# Computed maximum shift of a host atom and outward shift of the neighbours of point defects in crystals that contain tungsten

We look at 9 point defects in crystals that contain tungsten in this table. The maximum shift of a host atom and outward shift of the neighbours were calculated with rev-vdW-DF2, using VASP.

```
crystal,crystal structure,defect,max. shift of a host atom (Å),mean outward shift of neighbours (Å)
NbWTeSe3,P3m1,"Se vacancy (site 1 of 3), cell of 23 atoms",0.40,0.19
WTeSe,P-3m1,"Se-on-W antisite, cell of 24 atoms",0.35,0.16
TaWSe4,P-6m2,"Se-on-Ta antisite, cell of 24 atoms",0.15,0.12
WMoS4,P-6m2,"W-on-Mo antisite, +1.6% biaxial strain in the (0001) plane, cell of 24 atoms",0.01,0.00
TaWTeS3,P3m1,"S vacancy (site 2 of 3), cell of 23 atoms",0.07,-0.06
WMoSeS3,P3m1,"W-on-S antisite (site 2 of 3), cell of 24 atoms",0.10,-0.08
W2Se3S,P3m1,"W-on-Se antisite (site 1 of 3), cell of 24 atoms",0.10,-0.10
WMoTe3S,P-3m1,"W-on-Te antisite (site 1 of 3), cell of 36 atoms",0.20,-0.20
WMoTe4,P-3m1,"Te vacancy (site 3 of 4), cell of 35 atoms",0.27,-0.24
```

The outward shift of the neighbours spans a range from -0.24 Å for the Te vacancy in WMoTe4 to 0.19 Å for the Se vacancy in NbWTeSe3. In this table, the outward shift of the neighbours and the maximum shift of a host atom show no clear relation. The mean outward shift of the neighbours is -0.13 Å for the 4 crystals that contain molybdenum. It is 0.06 Å for all the others.